We calculated the volume per atom and net spin moment per atom of 12 crystals that contain cobalt with PBEsol, using GPAW 26.7.0, and the results are listed below.

| crystal | structure | volume per atom (Å³) | net moment per atom (μB) |
|---|---|---|---|
| NbCoNiIr | Pmmm | 12.8 | 0.15 |
| Tl3Co | P4_2/mnm | 22.2 | 0.23 |
| Co2NiPtB2 | Fmm2 | 9.4 | 0.24 |
| Co2Ge | Pnma | 11.2 | 0.26 |
| CoPdB | Fmmm | 10.1 | 0.30 |
| Co2NF | R3m | 10.8 | 0.48 |
| Li2CoSe2 | P-4m2 | 19.2 | 0.54 |
| Co2Ni3Cu3 | P-4m2 | 10.8 | 0.62 |
| AlCo2Ni | C2/m | 11.1 | 0.68 |
| CoIr | P-3m1 | 12.5 | 0.82 |
| AlCo2 | cubic Laves | 11.8 | 0.82 |
| Fe2CoGe | F-43m | 11.3 | 1.25 |

In this table there is no clear relation between net spin moment per atom and volume per atom.